We calculated the effective hole mass, effective electron mass, formation energy and density of 6 crystals that contain yttrium with PW91. The calculations used SIESTA. The table gives the results.

```
crystal	hole mass (mₑ)	electron mass (mₑ)	formation energy (eV/atom)	density (g/cm³)
YGaN2 (P-4m2)	1.493	0.22	-1.029	5.123
Y2Al3In3N8 (R-3m)	0.718	0.38	-0.803	6.247
YSbO4 (P2/c)	2.659	0.42	-2.411	5.846
Y2BeAs2Te (P-6m2)	0.301	0.58	-0.861	4.339
YTi2AuO6 (Pmn2_1)	3.394	1.85	-2.691	6.499
Y2TaNbO8 (C2)	1.786	2.96	-3.432	6.398
```

- YTi2AuO6 has the highest density, 6.499 g/cm³. Y2BeAs2Te has the lowest density, 4.339 g/cm³.
- Effective hole mass and density mostly rise together. A larger effective hole mass usually comes with a higher density.
- Compare YGaN2 with Y2Al3In3N8. The effective hole mass of YGaN2 is larger, at 1.493 mₑ against 0.718 mₑ. But its density is lower, at 5.123 g/cm³ against 6.247 g/cm³.
- For the 3 crystals that contain oxygen, the density averages 6.248 g/cm³. The remaining crystals average 5.236 g/cm³.

PW91 usually gives volumes slightly larger than measured. Densities are therefore slightly too low. Some of these crystals exist only on paper. The calculations do not show whether all of them can be made.